# Point defects in crystals that contain oxygen compared by change in volume per atom, gap between filled and empty levels and maximum atomic spin moment

For 20 point defects in crystals that contain oxygen, the change in volume per atom, gap between filled and empty levels and maximum atomic spin moment were computed at the r2SCAN level with the unnamed plane-wave code. The table gives the results.

```
crystal      crystal structure                      defect  change in volume (%)  gap between filled and empty levels (eV)  max. spin moment of an atom (μB)
BiFeO3                     R3c   P-doped, cell of 40 atoms                  1.06                                      1.76                              3.90
LiO                   P6_3/mmc  Fe-doped, cell of 72 atoms                  0.68                                      0.00                              3.38
BaSrHf2O6                 Cmmm                      25% Fe                 −3.99                                      0.00                              3.38
SiO2                     I-42d                    12.5% Fe                  0.74                                      0.96                              3.10
GeNi2O4                 spinel  Sb-doped, cell of 28 atoms                  5.88                                      0.00                              1.65
BiVO4                 I4_1/amd                     12.5% W                  1.73                                      0.50                              0.72
LiAl10CuO16               P2/m  Zn-doped, cell of 28 atoms                  1.23                                      0.91                              0.69
LaVO4                   P2_1/c  Hf-doped, cell of 24 atoms                  3.21                                      0.85                              0.66
SrSnO3                    Imma                     2.78% P                  2.52                                      0.97                              0.48
ThTi2O6                   C2/c                      25% In                  3.59                                      0.56                              0.45
Sr2SnO4                   Cmce   P-doped, cell of 28 atoms                  5.85                                      0.52                              0.40
Ba3V2O8                   R-3m  Hf-doped, cell of 26 atoms                  2.82                                      0.56                              0.39
TiO2                      Pbcn  Cl-doped, cell of 24 atoms                  6.21                                      0.15                              0.30
LaGaO3                    R-3c  Hg-doped, cell of 30 atoms                  4.81                                      0.00                              0.22
Sc2O3                     R-3c                    3.57% Pb                  1.12                                      0.57                              0.15
PbO2                      Pa-3  Ga-doped, cell of 24 atoms                 −3.28                                      0.00                              0.15
LaNbO4                  I4_1/a                    12.5% Hf                  0.09                                      0.00                              0.12
Y2O3                      Ia-3  Ba-doped, cell of 40 atoms                  2.57                                      0.00                              0.09
Mg2SiSnO6                   R3  Al-doped, cell of 70 atoms                  0.75                                      0.00                              0.05
La3SO3                     R-3  Sb-doped, cell of 28 atoms                  3.44                                      0.11                              0.02
```

Sorting the crystals by change in volume per atom gives no recognizable pattern in the maximum atomic spin moment. The change in volume per atom spans from −3.99 % for BaSrHf2O6 with 25% Fe to 6.21 % for Cl-doped TiO2.